I calculated the mean nearest-neighbour distance and surface energy of 7 films with (11-20) faces that contain fluorine with PET-OMAD-S, using UPET, and collected the results in the following table.

| crystal | crystal structure | film | mean nearest-neighbour distance (Å) | surface energy (J/m²) |
|---|---|---|---|---|
| CaLiAlF6(11-20) | P312 | 7.5 Å | 1.8229 | 0.727 |
| CsSbF6(11-20) | R-3 | 4.1 Å | 2.0393 | 0.073 |
| VNiF(11-20) | R3m | 5.2 Å | 2.0815 | 1.475 |
| NaBiF4(11-20) | R-3m | 6.0 Å | 2.2573 | 0.357 |
| SrCaF4(11-20) | R-3m | 4.0 Å | 2.2631 | 0.498 |
| LaSeF(11-20) | P6_3/mmc | 6.3 Å | 2.5050 | 0.547 |
| YTeF(11-20) | R-3m | 4.1 Å | 2.5479 | 0.375 |

Within this set of crystals, mean nearest-neighbour distance and surface energy showed no clear connection. At the top end, the mean nearest-neighbour distance of YTeF(11-20) was 2.5479 Å. At the bottom end was CaLiAlF6(11-20), with a mean nearest-neighbour distance of 1.8229 Å.